The following table contains 9 aluminium-doped crystals that contain silicon. For each, the distance to the site's neighbours, change in volume per atom and substitution energy were computed with PBE in GPAW.

```
crystal    crystal structure                                                                defect  mean distance to neighbours (Å)  change in volume (%)  substitution energy (eV)
Si7Ge3                    Cm                                            Al-doped, cell of 30 atoms                             2.45                 0.418                     0.653
Si14GeSn               P-42m                                            Al-doped, cell of 32 atoms                             2.46                 0.779                     0.648
Si3Ge                   P3m1  Al-doped, −1.5% biaxial strain in the (0001) plane, cell of 36 atoms                             2.42                 0.509                     0.598
Si                      Ia-3                                            Al-doped, cell of 32 atoms                             2.49                 0.334                     0.435
SiGe5                   P3m1                                            Al-doped, cell of 24 atoms                             2.49                 0.936                     0.232
W3MoSi8                 Pmmm                                            Al-doped, cell of 24 atoms                             2.65                 0.634                     0.122
Si3Ge9N16                 P1                                            Al-doped, cell of 28 atoms                             1.86                 0.225                    −0.912
Si5SnC6                   Cm                                            Al-doped, cell of 48 atoms                             2.02                −1.157                    −0.913
Si3Ge3N8                  Pm                                            Al-doped, cell of 28 atoms                             1.84                 0.159                    −1.204
```

Of the crystals in the table, Al-doped W3MoSi8 has the largest distance to the site's neighbours at 2.65 Å, and Al-doped Si3Ge3N8 the smallest at 1.84 Å. A larger change in volume per atom mostly goes together with a larger distance to the site's neighbours in this table. The tendency does not hold for Al-doped Si3Ge and Al-doped Si: with 0.509 % the change in volume per atom of Al-doped Si3Ge is larger than the 0.334 % of Al-doped Si, while the distance to the site's neighbours of Al-doped Si3Ge, 2.42 Å, is smaller than that of Al-doped Si, 2.49 Å. Defect energies are stated for neutral defects, with atoms exchanged with the pure elements.